### Survey of effective electron mass, formation energy and minimum direct gap in crystals of three elements

The table lists the effective electron mass, formation energy and minimum direct gap of 8 crystals of three elements, calculated with rev-vdW-DF2 in VASP 6.6.1.

| crystal | structure | electron mass (mₑ) | formation energy (eV/atom) | minimum direct gap (eV) |
|---|---|---|---|---|
| InCuCl4 | C2/m | 0.52 | -0.9627 | 0.5 |
| Sn3SeO6 | P-1 | 0.67 | -1.1676 | 1.8 |
| MgSn3O4 | R3m | 1.12 | -1.5854 | 1.4 |
| AlB3N4 | Pm | 0.67 | -1.0960 | 3.6 |
| Sc4GeTe7 | P-3m1 | 0.61 | -1.0036 | 1.0 |
| MgSiO3 | R3m | 0.29 | -2.2019 | 0.4 |
| GaBN2 | Aem2 | 0.54 | -0.6849 | 3.2 |
| MnPSe3 | R-3 | 2.17 | -0.2008 | 0.9 |

The formation energy and the effective electron mass show no evident connection here.